The following table gives calculated formation energy and mean nearest-neighbour distance for 10 crystals that contain cadmium. The calculations used PBEsol+D3(BJ) as implemented in SIESTA 5.4.2.

| crystal | formation energy (eV/atom) | mean nearest-neighbour distance (Å) |
|---|---|---|
| Cd2AsBr (P3m1) | -0.249 | 2.62 |
| Cd3TeS2 (P3m1) | -0.495 | 2.55 |
| CdSnO2 (P2_1/m) | -1.163 | 2.14 |
| CaCdS2O8 (Amm2) | -1.892 | 1.63 |
| MgCdTe2 (P3m1) | -0.469 | 2.77 |
| Li2CdSnS4 (I-42m) | -1.030 | 2.38 |
| SrCdS2O8 (Amm2) | -1.884 | 1.65 |
| ZnCdTe2 (P3m1) | -0.166 | 2.67 |
| CdAu2SnS4 (I-42m) | -0.240 | 2.46 |
| Mg5CdTe6 (Pm) | -0.661 | 2.77 |

Where the formation energy is higher, the mean nearest-neighbour distance is usually larger too. One departure from the trend concerns CdAu2SnS4 and Mg5CdTe6. The formation energy is -0.240 eV/atom for CdAu2SnS4 and -0.661 eV/atom for Mg5CdTe6, while the mean nearest-neighbour distance is 2.46 Å and 2.77 Å respectively, so the mean nearest-neighbour distance of CdAu2SnS4 is smaller.